## Density of states near the Fermi level, mean nearest-neighbour distance and formation energy of crystals of two elements

For 11 crystals of two elements, the density of states near the Fermi level, mean nearest-neighbour distance and formation energy were calculated with VASP at the PBE level and are given in the table. The mean atomic mass depends only on the formula and is therefore not a calculated result.

```
crystal	mean atomic mass (u)	DOS within 0.2 eV of the Fermi level (states/eV per atom)	mean nearest-neighbour distance (Å)	formation energy (eV/atom)
TiW (CsCl type)	115.85	1.69	2.752	0.093
CoRu4 (R-3m)	92.64	1.30	2.628	0.155
Ni3Ru7 (Amm2)	88.36	1.17	2.581	0.061
Fe4Pd (R-3m)	65.96	0.92	2.472	0.056
ScIr2 (cubic Laves)	143.13	0.67	2.769	-0.745
CuCl2 (P2_1/c)	44.82	0.63	2.288	-0.460
InRh (CsCl type)	108.86	0.59	2.804	-0.390
In2O (Pn-3m)	81.88	0.55	2.225	-0.310
Al2Si (I4/mmm)	27.35	0.41	2.727	0.138
IrSn4 (Ccce)	133.41	0.41	2.784	-0.187
TiSi2 (Cmcm)	34.68	0.27	2.504	-0.563
```

Crystals with a larger mean nearest-neighbour distance mostly also have a higher mean atomic mass. One exception is Al2Si. Its mean nearest-neighbour distance is larger than that of In2O (2.727 Å against 2.225 Å), but its mean atomic mass, 27.35 u, is lower than that of In2O, 81.88 u. InRh and ScIr2 form another exception. Although InRh has a larger mean nearest-neighbour distance than ScIr2 (2.804 Å and 2.769 Å), the mean atomic mass of InRh (108.86 u) is lower than that of ScIr2 (143.13 u). The mean nearest-neighbour distance ranges from 2.225 Å for In2O to 2.804 Å for InRh.